We calculated the maximum atomic spin moments of 10 crystals that contain titanium with PBE, using Quantum ESPRESSO, and the results are collected in the following table. These calculations were performed on structures relaxed earlier with PBEsol. The mean atomic mass is not a calculated quantity but follows directly from the chemical formula.

| crystal | max. spin moment of an atom (μB) | mean atomic mass (u) |
|---|---|---|
| TiCo6Si3Ge3 (P6mm) | 0.006 | 54 |
| Y2Ti2S3O3 (P-4m2) | 0.172 | 42 |
| TiWO4 (P-4m2) | 0.341 | 49 |
| Hf2TiNbO8 (P2) | 0.351 | 52 |
| TiAl2Co3 (P-3m1) | 0.415 | 46 |
| Ti3VO8 (P6_3mc) | 0.659 | 27 |
| TiAlO3 (R3c) | 0.688 | 25 |
| TiVO4 (P-42_1m) | 0.738 | 27 |
| TiVO4 (P2_1) | 0.750 | 27 |
| Ti4Cr2CN (P-3m1) | 2.026 | 40 |

The largest maximum atomic spin moment in the table is that of Ti4Cr2CN, at 2.026 μB, whereas TiCo6Si3Ge3, at 0.006 μB, has the smallest. The mean atomic mass tends to be lower where the maximum atomic spin moment is larger, although the trend is not strict. An exception is Ti4Cr2CN: its maximum atomic spin moment (2.026 μB) is larger than that of TiAlO3 (0.688 μB), yet its mean atomic mass (40 u) is higher than that of TiAlO3 (25 u). A further exception is found for Hf2TiNbO8 and Y2Ti2S3O3. Although Hf2TiNbO8 has the larger maximum atomic spin moment (0.351 μB against 0.172 μB), its mean atomic mass is higher than that of Y2Ti2S3O3 (52 u against 42 u).